## The outward shift of the neighbours, defect formation energy and maximum shift of a host atom of carbon vacancies

The table below gives the outward shift of the neighbours, defect formation energy and maximum shift of a host atom of 11 carbon vacancies. All values come from PET-MAD-S 1.6 calculations carried out in UPET 0.3.1.

\begin{tabular}{lrrrrr}
\hline
crystal & crystal structure & defect & mean outward shift of neighbours (Å) & defect formation energy (eV) & max. shift of a host atom (Å) \\
\hline
KAgMo2C2 & P-6m2 & C vacancy, cell of 23 atoms & -0.16 & 1.117 & 0.2 \\
Ta8C5 & R-3m & C vacancy (site 3 of 3), cell of 25 atoms & 0.01 & -0.244 & 0.0 \\
Ta2NbC3 & P-3m1 & C vacancy (next to 6 Ta), cell of 23 atoms & 0.02 & 0.686 & 0.0 \\
Hf4CN3 & Cmmm & C vacancy, cell of 31 atoms & 0.04 & 2.296 & 0.0 \\
Ti3WC4 & R-3m & C vacancy (next to 3 Ti and 3 W), cell of 31 atoms & 0.05 & 0.100 & 0.1 \\
TaVC2 & P4/mmm & C vacancy (next to 4 Ta and 2 V), cell of 31 atoms & 0.05 & 0.700 & 0.1 \\
Zr3CN2 & P-3m1 & C vacancy, cell of 23 atoms & 0.07 & 1.870 & 0.1 \\
Zr2TaC3 & P-3m1 & C vacancy (next to 3 Ta and 3 Zr), cell of 23 atoms & 0.08 & 1.398 & 0.1 \\
TiSi4C5 & R3m & C vacancy (site 5 of 5), cell of 39 atoms & 0.10 & 3.895 & 0.1 \\
ZrHfC2 & Pmmn & C vacancy (next to 2 Hf and 4 Zr), cell of 31 atoms & 0.10 & 1.143 & 0.1 \\
Si2Pb3C3 & – & C vacancy (site 2 of 3), sheet, cell of 31 atoms & 0.27 & -2.390 & 0.3 \\
\hline
\end{tabular}

Among these crystals, the C vacancy in TiSi4C5 has the highest defect formation energy, 3.895 eV, and the C vacancy in Si2Pb3C3 the lowest, −2.390 eV. The data reveal no systematic link between the defect formation energy and the outward shift of the neighbours. All defects here carry no charge. Their energies assume that atoms are exchanged with the pure elements.